For each of 8 crystals that contain lead, the table gives transverse speed of sound, longitudinal speed of sound, bulk modulus and mean nearest-neighbour distance. These are EAM results obtained with LAMMPS.

```
crystal	structure	transverse speed of sound (km/s)	longitudinal speed of sound (km/s)	bulk modulus (GPa)	mean nearest-neighbour distance (Å)
Cu3Pb	R-3m	1.6	4.4	176	2.6040
Cu2Pb	I4/mmm	1.5	3.3	84	2.7138
Al2Pb	CdI2 type	1.3	3.4	59	2.9192
Ag3Pb	Cu3Au type	1.3	3.0	78	3.0624
AlPb3	Cu3Au type	1.2	2.7	54	3.3826
AgPb	P4/nmm	1.1	2.7	59	2.9821
Al3Pb	Cu3Au type	1.1	3.4	56	3.1229
Au3Pb	Cu3Au type	1.0	2.8	108	3.0502
```

Crystals with a larger mean nearest-neighbour distance mostly have a lower bulk modulus. Compare Au3Pb and Al2Pb: mean nearest-neighbour distance 3.0502 Å against 2.9192 Å, bulk modulus 108 GPa against 59 GPa. Here the larger mean nearest-neighbour distance comes with a bulk modulus that is higher. AlPb3 has the largest mean nearest-neighbour distance in the table (3.3826 Å), Cu3Pb the smallest (2.6040 Å).